## Crystals of space group P-42m: calculated band gap and formation energy

For 9 crystals of space group P-42m, the band gap and formation energy were computed with PBEsol. The program used was VASP 6.6.1. The table summarises the results. Unlike the other columns, the mean atomic mass does not come from the calculations but from the formula of each crystal.

```
crystal	band gap (eV)	formation energy (eV/atom)	mean atomic mass (u)
Y2TiAlN4	0.00	-1.3781	39
Al4As2PN	0.00	-0.5273	38
Mg3AsP	0.77	-0.4533	36
AlGa2SbN4	0.00	-0.2795	43
In4AsP2N	0.00	-0.0467	76
Au8SO3	0.42	0.0779	138
Zn2CdAs2	0.00	0.0997	79
Zn2CdSb2	0.00	0.1773	97
Be5CdSb4	0.00	0.4550	64
```

There is a general tendency for the formation energy to be higher where the mean atomic mass is higher. The tendency does not hold for every pair. Compare Au8SO3 and Be5CdSb4: Au8SO3 has the higher mean atomic mass (138 u against 64 u), while its formation energy is lower (0.0779 eV/atom against 0.4550 eV/atom). Among these crystals, the formation energy is highest for Be5CdSb4 and lowest for Y2TiAlN4, with values of 0.4550 eV/atom and -1.3781 eV/atom respectively.

Band gaps calculated with PBEsol are usually smaller than measured ones.